# Table of ionisation energy, band gap and electron affinity for single layers

For 13 single layers, the ionisation energy, band gap and electron affinity were calculated with HSE03 using VASP. The results are collected in the following table. Prior to these calculations, the structures had been relaxed with PBEsol.

| crystal | ionisation energy (eV) | band gap (eV) | electron affinity (eV) |
|---|---|---|---|
| PbO | 5.14 | 3.3 | 1.83 |
| MgZnCl4 | 8.71 | 6.0 | 2.71 |
| Ga3P2N | 5.21 | 2.1 | 3.15 |
| MoTe2 | 5.10 | 1.5 | 3.57 |
| SiGe10P12C | 6.04 | 1.8 | 4.21 |
| PbSb2Te4 | 5.25 | 1.0 | 4.23 |
| PbBi2Te4 | 5.57 | 1.3 | 4.30 |
| ZrHfP2ICl | 5.90 | 1.6 | 4.30 |
| CdSe | 5.40 | 1.0 | 4.38 |
| BiSbTeSe2 | 5.83 | 1.2 | 4.64 |
| ZrSe2 | 5.92 | 0.9 | 5.03 |
| ZrPtSn2S8 | 6.92 | 1.7 | 5.22 |
| ZrTiSe2S2 | 5.66 | 0.4 | 5.30 |

Among the entries, ZrTiSe2S2 has the largest electron affinity, at 5.30 eV, and PbO has the smallest electron affinity, at 1.83 eV. As a rule, though not without exceptions, a larger electron affinity is accompanied by a smaller band gap. Against this tendency, ZrPtSn2S8 has a larger electron affinity than PbSb2Te4 (5.22 eV and 4.23 eV) but a larger band gap (1.7 eV and 1.0 eV). Taken as a group, the 4 crystals that contain zirconium have a mean electron affinity of 4.96 eV, against 3.67 eV for the rest of the table.